This table contains 10 crystals that contain yttrium. Their band gaps were computed with optB86b-vdW in VASP. The geometries were taken from an earlier relaxation with PBEsol. The mean atomic mass listed in the table is obtained from the formula alone.

```
crystal     structure  mean atomic mass (u)  band gap (eV)
YP          rock salt                  59.9           0.00
YN          rock salt                  51.5           0.15
YAs         rock salt                  81.9           0.00
YVO4         I4_1/amd                  34.0           2.94
YScInN3          I4mm                  48.5           0.64
YNbO4            P2_1                  41.0           2.63
YSe         rock salt                  83.9           0.00
YNb3Mn3Ge6       P6mm                  74.5           0.00
Y2MnCoO6        P-6m2                  38.8           0.00
YNbO4            P2/c                  41.0           3.41
```

In most cases, the band gap is smaller where the mean atomic mass is higher. The tendency is not followed by YN and Y2MnCoO6. Although the mean atomic mass of YN is higher (51.5 u against 38.8 u), its band gap is larger than that of Y2MnCoO6 (0.15 eV against 0.00 eV). For the 4 crystals that contain oxygen, the mean band gap amounts to 2.25 eV. For all others it is 0.13 eV.